All electron affinity and minimum direct gap values in the following table come from TPSS calculations in VASP. The table covers 14 films with (11-20) faces. The crystal structures come from an earlier relaxation with PBEsol.

| crystal | crystal structure | film | electron affinity (eV) | minimum direct gap (eV) |
|---|---|---|---|---|
| InGaZnO4(11-20) | R3m | 6.6 Å | 4.537 | 1.879 |
| GaIn4Sb2P3(11-20) | R3m | 6.4 Å | 4.522 | 0.488 |
| Ag2IBr(11-20) | R3m | 8.9 Å | 4.007 | 1.904 |
| Ge4SnTe4Se(11-20) | R3m | 4.2 Å | 3.876 | 0.674 |
| AlGaIn3As5(11-20) | R3m | 8.4 Å | 3.875 | 1.239 |
| Cd3TeSe2(11-20) | P3m1 | 6.6 Å | 3.839 | 1.643 |
| Zn2SeS(11-20) | R3m | 5.8 Å | 3.568 | 2.441 |
| BeCdSeS(11-20) | R3m | 7.7 Å | 3.545 | 2.529 |
| SrMg2Bi2(11-20) | P-3m1 | 9.6 Å | 3.147 | 0.856 |
| CaPbTe2(11-20) | R-3m | 9.0 Å | 3.132 | 1.825 |
| ScInN2(11-20) | P3m1 | 7.1 Å | 3.092 | 1.570 |
| K2PtC2(11-20) | – | 10 Å, K at the surface | 1.479 | 0.644 |
| RbKPtC2(11-20) | – | 10 Å, Rb at the surface | 1.068 | 0.773 |
| CsKPtC2(11-20) | – | 10 Å, Cs at the surface | 0.865 | 0.924 |

The electron affinity and minimum direct gap columns show no clear relation to each other. Among the 3 crystals that contain carbon, the electron affinity averages 1.137 eV. The remaining crystals average 3.740 eV.